Screening of point defects in crystals that contain nitrogen by maximum atomic spin moment and maximum gap near the Fermi level

Here are 12 point defects in crystals that contain nitrogen with their maximum atomic spin moment and maximum gap near the Fermi level. Every value was computed with HSE06, and the runs were done in VASP 6.6.1. The geometries used here come from an earlier relaxation with PBE.

| crystal | crystal structure | defect | max. spin moment of an atom (μB) | max. gap near the Fermi level (eV) |
|---|---|---|---|---|
| Sn3N4 | Fd-3m | Sn vacancy (4-fold site), cell of 27 atoms | 0.62 | 0.66 |
| Y3Sc2AlN6 | P2/m | Y vacancy (site 1 of 2), cell of 23 atoms | 0.36 | 0.79 |
| AlIn2N3 | Cmc2_1 | Al vacancy, cell of 23 atoms | 0.57 | 0.92 |
| GaIn3N4 | P3m1 | In vacancy (site 1 of 3), cell of 31 atoms | 0.61 | 0.94 |
| Sc3Al2InN6 | P3m1 | Pb-doped, cell of 36 atoms | 0.22 | 1.25 |
| Si2GeN4 | I-42d | N vacancy, cell of 27 atoms | 0.23 | 1.39 |
| ScAlGaN3 | P3m1 | Ga vacancy, cell of 23 atoms | 0.33 | 1.88 |
| Ga3AlN4 | Pm | 12.5% C | 0.31 | 2.42 |
| ScAlN2 | Cm | 16.7% Sr | 0.49 | 2.83 |
| LiH2N | I-4 | Li vacancy (14-fold site), cell of 31 atoms | 0.19 | 3.46 |
| ScAl3N4 | Cm | Hf-doped, cell of 32 atoms | 0.20 | 3.56 |
| Li16Nb2N8O | R-3 | Li vacancy (next to 6 Li and 4 N), cell of 26 atoms | 0.21 | 3.74 |

- On the whole, the maximum atomic spin moment and the maximum gap near the Fermi level run against each other: where the maximum atomic spin moment is larger, the maximum gap near the Fermi level tends to be smaller.
- Compare ScAlN2 with 16.7% Sr with Pb-doped Sc3Al2InN6: the maximum atomic spin moment is larger for ScAlN2 with 16.7% Sr (0.49 μB against 0.22 μB), while the maximum gap near the Fermi level is larger (2.83 eV against 1.25 eV).
- Among these crystals, the Sn vacancy in Sn3N4 has the largest maximum atomic spin moment, at 0.62 μB, while the Li vacancy in LiH2N has the smallest maximum atomic spin moment, at 0.19 μB.